### Table of band gaps for crystals that contain oxygen

With mBJ in VASP, the band gaps were calculated for 8 crystals that contain oxygen, and the table collects the results. The calculations start from structures relaxed earlier with PBE. The column of mean atomic mass is derived from the formula rather than calculated.

```json
[
  {"crystal": "Al3GaO6", "structure": "R-3", "band gap (eV)": 6.4, "mean atomic mass (u)": 24.67},
  {"crystal": "ZnSiO3", "structure": "R-3", "band gap (eV)": 5.6, "mean atomic mass (u)": 28.29},
  {"crystal": "SiGe3O8", "structure": "Cmmm", "band gap (eV)": 3.8, "mean atomic mass (u)": 31.16},
  {"crystal": "ZnGeO3", "structure": "C2/c", "band gap (eV)": 4.0, "mean atomic mass (u)": 37.20},
  {"crystal": "GeSnO4", "structure": "C2", "band gap (eV)": 4.5, "mean atomic mass (u)": 42.56},
  {"crystal": "KHf2FeO6", "structure": "Amm2", "band gap (eV)": 2.1, "mean atomic mass (u)": 54.79},
  {"crystal": "HfSnO4", "structure": "Cmmm", "band gap (eV)": 3.9, "mean atomic mass (u)": 60.20},
  {"crystal": "Ba3HfSn2O9", "structure": "P4/mmm", "band gap (eV)": 2.6, "mean atomic mass (u)": 64.79}
]
```

Of the crystals listed, Al3GaO6 has the largest band gap, at 6.4 eV, and KHf2FeO6 the smallest band gap, at 2.1 eV. Crystals with a larger band gap tend to have a lower mean atomic mass.

The tendency does not hold for GeSnO4 and SiGe3O8: the band gap of GeSnO4 is larger (4.5 eV against 3.8 eV), but its mean atomic mass, 42.56 u, is higher than that of SiGe3O8, 31.16 u. Averaged over the 3 crystals that contain hafnium, the band gap is 2.9 eV, against 4.9 eV for the rest.